Distance to the site's neighbours and maximum gap near the Fermi level for point defects in crystals that contain silicon

The data set covers 14 point defects in crystals that contain silicon. For each crystal it gives distance to the site's neighbours and maximum gap near the Fermi level, calculated with PBEsol using the unnamed plane-wave code.

```
crystal     crystal structure                      defect  mean distance to neighbours (Å)  max. gap near the Fermi level (eV)
CaSiO3       cubic perovskite  Se-doped, cell of 40 atoms                             2.17                                2.37
CdAg2SiS4              Pmn2_1  Zn-doped, cell of 32 atoms                             2.35                                1.10
SiN2                     Pa-3  Se-doped, cell of 48 atoms                             2.07                                2.30
Si5GeN8                   I-4  Ga-doped, cell of 56 atoms                             1.92                                3.37
Al2SiGeO7                  Cm                     3.57% F                             1.69                                2.24
CdCu2SiS4              Pmn2_1  Zn-doped, cell of 32 atoms                             2.36                                1.14
SiGeSn2O8                Cmm2  Nb-doped, cell of 48 atoms                             2.03                                1.69
Mg2SiO4                 P-3m1                      25% In                             2.03                                3.62
CdSiN2                 Pna2_1   O-doped, cell of 32 atoms                             1.75                                1.35
MgCu2SiS4              Pmn2_1  Ge-doped, cell of 32 atoms                             2.24                                1.37
CdCu2SiTe4              I-42m  Se-doped, cell of 32 atoms                             2.47                                0.34
SiO2                   P3_221  Al-doped, cell of 54 atoms                             1.74                                5.50
SiGe                       Cm  As-doped, cell of 36 atoms                             2.47                                0.37
Hf2SiSnO8               I-4m2  Ge-doped, cell of 48 atoms                             1.76                                3.35
```

Where the maximum gap near the Fermi level is larger, the distance to the site's neighbours is usually smaller. Compare Se-doped CaSiO3 with O-doped CdSiN2. The maximum gap near the Fermi level of Se-doped CaSiO3, 2.37 eV, is larger than the 1.35 eV of O-doped CdSiN2. The distance to the site's neighbours of Se-doped CaSiO3, 2.17 Å, is larger than the 1.75 Å of O-doped CdSiN2. This goes against the tendency. O-doped CdSiN2 and Ge-doped MgCu2SiS4 have nearly the same maximum gap near the Fermi level, 1.35 eV and 1.37 eV. Their distances to the site's neighbours differ clearly, at 1.75 Å and 2.24 Å. The mean distance to the site's neighbours is 2.36 Å for the 3 crystals that contain copper. For the remaining crystals it is 2.00 Å.